## Calculated effective hole mass, band gap and effective electron mass for crystals of four elements

For 14 crystals of four elements, I calculated effective hole mass, band gap and effective electron mass with HISS in the unnamed code, and the table collects them. Structures came from an earlier relaxation with HSE06. The column for mean atomic mass doesn't depend on the calculations at all, only on the formula.

```
crystal              hole mass (mₑ)  band gap (eV)  mean atomic mass (u)  electron mass (mₑ)
MgMnW2O8 (P2)                   2.2           3.97                 47.91                2.01
Y2ZnNiO6 (R-3)                  1.2           3.24                 39.79                1.47
La2MgHfO6 (R-3)                 1.0           7.18                 57.66                1.48
La3LuAl4O12 (Im-3m)             0.8           5.61                 44.58                0.44
LaLuAl2O6 (P4/mmm)              0.8           5.52                 46.38                0.45
LaLu3Al4O12 (Im-3m)             0.8           5.53                 48.19                0.45
BeAg2SnS4 (I-4)                 0.7           2.66                 58.96                0.25
Zn2GaNO2 (Cmc2_1)               0.7           3.45                 41.08                0.26
Zn2Cd2SeS3 (R3m)                0.4           2.62                 66.34                0.18
ZnAlPS (R3m)                    0.4           3.37                 38.85                0.35
Cd3Hg2SeS4 (I-4m2)              0.4           1.38                 94.56                0.13
Ag2GeTeS2 (Imm2)                0.3           1.39                 80.02                0.17
Mg2CdHgTe4 (P3m1)               0.3           1.62                109.00                0.13
Al2Ga3SbP4 (R3m)                0.2           0.87                 50.88                0.35
```

In general, a larger band gap comes with a larger effective hole mass in this table. Not every crystal follows the trend. For La3LuAl4O12 the band gap is 5.61 eV, larger than the 3.97 eV of MgMnW2O8, and still its effective hole mass (0.8 mₑ) is smaller than that of MgMnW2O8 (2.2 mₑ). Mean band gap: 5.96 eV for the 4 crystals that contain lanthanum, 2.46 eV for all the others. La2MgHfO6 has the largest band gap here (7.18 eV), and Al2Ga3SbP4 the smallest (0.87 eV).